We list below the maximum shift of a host atom, outward shift of the neighbours and defect formation energy of 7 point defects in crystals that contain potassium. None of these numbers is measured: all come from PET-OMat-S calculations run in UPET.

\begin{tabular}{lrrrrr}
\hline
crystal & crystal structure & defect & max. shift of a host atom (Å) & mean outward shift of neighbours (Å) & defect formation energy (eV) \\
\hline
K2NaCl3 & P-3m1 & K vacancy, cell of 23 atoms & 0.13 & 0.09 & 4.43 \\
KTaO3 & cubic perovskite & K vacancy, cell of 34 atoms & 0.03 & 0.02 & 3.47 \\
CsK3IBr3 & Pm-3m & K vacancy, cell of 31 atoms & 0.31 & 0.22 & 2.70 \\
KSnP & P6\_3mc & P vacancy, cell of 23 atoms & 0.46 & 0.44 & 1.29 \\
KBi2 & cubic Laves & K-on-Bi antisite, cell of 24 atoms & 0.13 & 0.08 & 1.00 \\
KCuH3 & I4/mcm & Cu vacancy, cell of 29 atoms & 1.05 & 0.63 & 0.56 \\
RbKH2 & R-3m & K-on-Rb antisite, cell of 28 atoms & 0.07 & -0.07 & -0.07 \\
\hline
\end{tabular}

As a rule of thumb, a larger maximum shift of a host atom goes with a larger outward shift of the neighbours in this table, with some exceptions. One exception: the K-on-Rb antisite in RbKH2 has a larger maximum shift of a host atom than the K vacancy in KTaO3 (0.07 Å against 0.03 Å), while its outward shift of the neighbours is smaller (-0.07 Å against 0.02 Å). The maximum shift of a host atom is largest for the Cu vacancy in KCuH3, at 1.05 Å, and smallest for the K vacancy in KTaO3, at 0.03 Å. Each defect is neutral, and its energy assumes that atoms are exchanged with the pure elements.